### Layer spacing, mean nearest-neighbour distance and band gap in a set of sheets that contain selenium

Using SIESTA with PBEsol+D3, we calculated the layer spacing, mean nearest-neighbour distance and band gap for 8 sheets that contain selenium. The table shows what came out.

```
crystal,form,layer spacing (Å),mean nearest-neighbour distance (Å),band gap (eV)
Ga2SeS,"turned 180°, S over Ga",7.739,2.4032,1.762
In4Se3S,2 layers,8.267,2.6076,1.174
InSe,3 layers,8.243,2.6532,0.848
In2TeSe,2 layers,8.487,2.7374,0.835
BiSbSe3,"turned 180°, Se over Se",10.496,2.8693,0.533
ZnBi2Se4,2 layers,12.284,2.7738,0.493
ZnSnSe2,3 layers,7.613,2.5622,0.000
Sn4Te3SeS4,2 layers,5.990,2.7158,0.000
```

ZnBi2Se4 has the largest layer spacing here, 12.284 Å, while Sn4Te3SeS4 has the smallest layer spacing, 5.990 Å. The layer spacing and the mean nearest-neighbour distance mostly rise together here. Ga2SeS and Sn4Te3SeS4 go against this. Although Ga2SeS has the larger layer spacing of the two, 7.739 Å against 5.990 Å, its mean nearest-neighbour distance is smaller, 2.4032 Å against 2.7158 Å. The mean layer spacing is 7.332 Å for the 3 crystals that contain sulfur and 9.425 Å for those that do not.